**Computed density of states near the Fermi level and Fermi velocity of crystals that contain hafnium**

For 6 crystals that contain hafnium, density of states near the Fermi level and Fermi velocity were calculated with RPBE in SIESTA 5.4.2 and are tabulated below. All crystal structures had been relaxed with PBEsol prior to these calculations. Mean atomic masses derive from the chemical formulas, not from the calculations.

```
crystal	mean atomic mass (u)	DOS within 0.2 eV of the Fermi level (states/eV per atom)	mean Fermi velocity (×10⁵ m/s)
ZrHfCN (R3m)	73.9	0.2	8.647
ZrHfGeN (R3m)	89.1	0.4	6.151
ZrHfSiN (R3m)	78.0	0.4	5.854
CaHfZnIr (F-43m)	119.0	0.5	5.451
HfTiN2 (P-3m1)	63.6	0.4	4.465
HfTa (Cmmm)	179.7	1.6	4.275
```

Where the density of states near the Fermi level is higher, the Fermi velocity is usually lower. Compared with HfTiN2, CaHfZnIr has a higher density of states near the Fermi level, 0.5 states/eV per atom against 0.4 states/eV per atom, but a higher Fermi velocity, 5.451 ×10⁵ m/s against 4.465 ×10⁵ m/s. The density of states near the Fermi level is highest for HfTa, at 1.6 states/eV per atom, and lowest for ZrHfCN, at 0.2 states/eV per atom. Crystals that contain zirconium (3 in total) average 0.3 states/eV per atom in density of states near the Fermi level, the others 0.8 states/eV per atom.